Elastic constant C12, lattice parameter c and elastic constant C11 of crystals of space group P4/mmm

Calculations with PBE+D3(BJ) in the unnamed code provide the elastic constant C12, lattice parameter c and elastic constant C11 of the 7 crystals of space group P4/mmm compiled below.

\begin{tabular}{lrrr}
\hline
crystal & C12 (GPa) & c (Å) & C11 (GPa) \\
\hline
CuI2 & 37 & 4.168 & 88.79 \\
CuBr2 & 40 & 3.867 & 115.95 \\
CuCl2 & 48 & 3.733 & 142.04 \\
Ba2ZrHfO6 & 110 & 4.193 & 285.95 \\
Sr2ZrHfO6 & 128 & 4.138 & 283.02 \\
ScAgO2 & 139 & 3.450 & 329.17 \\
GaAgO2 & 165 & 3.581 & 267.30 \\
\hline
\end{tabular}

The data show a tendency for the elastic constant C11 to be higher in crystals whose elastic constant C12 is higher. GaAgO2 and Ba2ZrHfO6 run counter to this trend. The elastic constant C12 is 165 GPa for GaAgO2 and 110 GPa for Ba2ZrHfO6, whereas the elastic constant C11 is 267.30 GPa and 285.95 GPa, so that the elastic constant C11 of GaAgO2 is lower despite its higher elastic constant C12. With 329.17 GPa, ScAgO2 shows the highest elastic constant C11 of the crystals listed, whereas CuI2 shows the lowest elastic constant C11, 88.79 GPa. The mean elastic constant C11 is 291.36 GPa among the 4 crystals that contain oxygen and 115.59 GPa among the remainder.